Calculated change in volume per atom and distance to the site's neighbours of point defects in crystals that contain zirconium

The table holds calculated change in volume per atom and distance to the site's neighbours for 11 point defects in crystals that contain zirconium. The method was MACE-MPA-0, and the program was MACE.

| crystal | crystal structure | defect | change in volume (%) | mean distance to neighbours (Å) |
|---|---|---|---|---|
| ZrHf | WC type | 5.56% Ta | −0.636 | 3.152 |
| ZrSiC2 | R3m | P-doped, cell of 28 atoms | 3.587 | 2.480 |
| ZrO2 | P4_2/nmc | La-doped, cell of 24 atoms | 5.556 | 2.399 |
| BaZrO3 | cubic perovskite | 4.17% P | 2.814 | 2.396 |
| ZrHfTiN3 | P3m1 | O-doped, cell of 24 atoms | 0.340 | 2.344 |
| Zr3TaAl2C2 | P3m1 | O-doped, cell of 32 atoms | −0.736 | 2.313 |
| ZrTa2C3 | P-3m1 | Mn-doped, cell of 24 atoms | −1.779 | 2.268 |
| ZrN | rock salt | 3.7% V | −0.794 | 2.255 |
| Zr3HfO8 | P-4m2 | Y-doped, cell of 48 atoms | 1.365 | 2.254 |
| Mg2Zr3O8 | P6_3mc | Ta-doped, cell of 26 atoms | −1.165 | 2.032 |
| Zr2HfSiO8 | Cmmm | V-doped, cell of 48 atoms | −1.106 | 2.014 |

The change in volume per atom ranges from −1.779 % for Mn-doped ZrTa2C3 to 5.556 % for La-doped ZrO2. There is a trend. A larger change in volume per atom tends to go with a larger distance to the site's neighbours. BaZrO3 with 4.17% P has a larger change in volume per atom than ZrHf with 5.56% Ta (2.814 % against −0.636 %). Yet its distance to the site's neighbours is smaller: 2.396 Å against 3.152 Å. Likewise, Y-doped Zr3HfO8 does not follow the trend when set beside O-doped Zr3TaAl2C2. It has a larger change in volume per atom (1.365 % against −0.736 %). Yet its distance to the site's neighbours is smaller (2.254 Å against 2.313 Å).